## Computed electron affinity and ionisation energy of single layers

Calculated values (PBE, PySCF) of the electron affinity and ionisation energy are listed for 9 single layers. Structures: relaxed with PBEsol before these calculations.

```
crystal    electron affinity (eV)  ionisation energy (eV)
SnPbO2                        1.9                    4.64
WMoTe4                        3.5                    4.68
W3MoS8                        3.7                    5.65
In3Te2S                       3.8                    5.64
MnBi2Te4                      3.9                    4.65
CdBiSbTe4                     4.3                    4.94
InS                           4.4                    6.39
CrBr3                         4.5                    6.27
HfSeS                         5.1                    5.85
```

Ionisation energy and electron affinity mostly rise together: a higher ionisation energy usually means a larger electron affinity. W3MoS8 and MnBi2Te4 go against this. W3MoS8 has the higher ionisation energy (5.65 eV against 4.65 eV), yet its electron affinity is smaller: 3.7 eV against 3.9 eV. SnPbO2 and MnBi2Te4 have nearly the same ionisation energy (4.64 eV and 4.65 eV) but clearly different electron affinities: 1.9 eV and 3.9 eV.